Let us work through a set of 12 crystals that contain niobium. Their bulk modulus, Young's modulus and minimum optical phonon frequency were calculated with UPET at the PET-OMat-S level and are listed below.

| crystal | bulk modulus (GPa) | Young's modulus (GPa) | min. optical phonon at Γ (cm⁻¹) |
|---|---|---|---|
| Nb2W3C2N3 (Pm) | 353.9 | 573.30 | 156 |
| NbWMoC3 (Amm2) | 329.5 | 505.87 | 148 |
| TaNb4C5 (C2/m) | 290.2 | 405.92 | 108 |
| Nb6C5N (P-31m) | 284.4 | 349.57 | 159 |
| ZrNb4N5 (C2/m) | 265.6 | 280.42 | 91 |
| Nb5C6 (P6_3/mcm) | 235.2 | 316.32 | 118 |
| NbCuRhRu (P4mm) | 209.4 | 191.77 | 102 |
| NbV2FeO8 (C2/m) | 201.8 | 237.36 | −126 |
| HfTaNbVO8 (Cmm2) | 195.8 | 222.12 | 71 |
| NbNi4Sn (F-43m) | 177.6 | 130.05 | −42 |
| TaNb3As2P2 (Pmm2) | 174.9 | 244.77 | 74 |
| NbAlBi (Cc) | 85.8 | 102.98 | 45 |

If we sort by bulk modulus, Nb2W3C2N3 comes out on top with 353.9 GPa and NbAlBi ends up last with 85.8 GPa. In most rows, the Young's modulus is higher when the bulk modulus is higher. This is a tendency rather than a strict rule. An exception appears with NbCuRhRu and TaNb3As2P2. Although NbCuRhRu has the higher bulk modulus (209.4 GPa against 174.9 GPa), its Young's modulus of 191.77 GPa is lower than the 244.77 GPa of TaNb3As2P2. Splitting the table helps here. The 5 crystals that contain carbon average 298.6 GPa in bulk modulus, while the rest average 187.3 GPa.

Before going on, check the phonon frequencies for negative values. A negative value here means the frequency is imaginary, and that in turn means the structure is not stable in this form.